**Point defects in crystals that contain aluminium and their change in volume per atom and substitution energy**

This update covers 16 point defects in crystals that contain aluminium, with the change in volume per atom and substitution energy of each calculated with MACE-MPA-0 in MACE.

| crystal | crystal structure | defect | change in volume (%) | substitution energy (eV) |
|---|---|---|---|---|
| Al4CuIr | I422 | Ni-doped, cell of 24 atoms | -1.4 | 0.85 |
| Al4Cu | I4/mmm | Ni-doped, cell of 25 atoms | -0.8 | -0.88 |
| AlCoAg | P3m1 | Pb-doped, cell of 27 atoms | 4.3 | 0.16 |
| Al2GaN3 | R3 | B-doped, cell of 48 atoms | -2.6 | 0.42 |
| CaAl2 | cubic Laves | Sn-doped, cell of 24 atoms | 1.5 | -0.12 |
| Al4CoCu2Ir | Cmm2 | Fe-doped, cell of 32 atoms | 0.2 | 0.49 |
| GaAlN2 | R3m | Zn-doped, cell of 28 atoms | -0.1 | 1.55 |
| AlGa2As3 | Imm2 | Fe-doped, cell of 30 atoms | -0.8 | 1.58 |
| Al5CuWMo | P4/mmm | Pd-doped, cell of 32 atoms | 1.3 | 0.11 |
| Al2In2PN3 | Cm | S-doped, cell of 32 atoms | 3.9 | 0.39 |
| GaAlP2 | P-4m2 | N-doped, cell of 32 atoms | -3.6 | 0.16 |
| YAlO3 | R-3c | Zn-doped, cell of 40 atoms | 2.7 | 5.71 |
| Al2SiO5 | P-1 | Zn-doped, cell of 32 atoms | 2.4 | 5.45 |
| ZnAlGaS4 | I-4 | B-doped, cell of 35 atoms | -3.3 | 2.13 |
| YAlInN3 | P3m1 | C-doped, cell of 24 atoms | 1.0 | 2.88 |
| AlGa3Sb4 | P-43m | Sn-doped, cell of 32 atoms | 1.2 | 0.50 |

Pb-doped AlCoAg comes out on top for change in volume per atom with 4.3 %, while N-doped GaAlP2 sits at the bottom with -3.6 %. Knowing the change in volume per atom of a crystal in this table tells us little about its substitution energy. For the 6 crystals that contain gallium, the change in volume per atom comes to -1.5 % on average, against 1.5 % for the remaining ones. Defects are taken as neutral throughout, and atoms are exchanged with the pure elements when computing their energies.